Elastic constant C11 and elastic constant C33 of crystals of two elements

We calculated the elastic constant C11 and elastic constant C33 of 10 crystals of two elements with AM05, using VASP 6.6.1, and collect the values below.

\begin{tabular}{lrrr}
\hline
crystal & structure & C11 (GPa) & C33 (GPa) \\
\hline
GaN & wurtzite & 345.1 & 381.1 \\
PtAs & NiAs type & 195.3 & 328.4 \\
In2Ir & P4/mmm & 179.3 & 222.8 \\
SiGe & R-3m & 162.4 & 170.9 \\
InAu2 & I4/mmm & 110.8 & 232.9 \\
AlF3 & R-3c & 95.0 & 159.8 \\
AlSb & wurtzite & 94.3 & 108.1 \\
SiO2 & P3\_221 & 80.4 & 85.0 \\
Y2Se3 & P-3m1 & 76.4 & 65.6 \\
AlCl3 & R-3c & 67.1 & 102.1 \\
\hline
\end{tabular}

In most pairs of crystals, the one with the higher elastic constant C33 also has the higher elastic constant C11. Compare InAu2 and In2Ir: the elastic constant C33 is 232.9 GPa for InAu2 and 222.8 GPa for In2Ir, while the elastic constant C11 is 110.8 GPa and 179.3 GPa. Against the tendency, the elastic constant C11 of InAu2 is lower.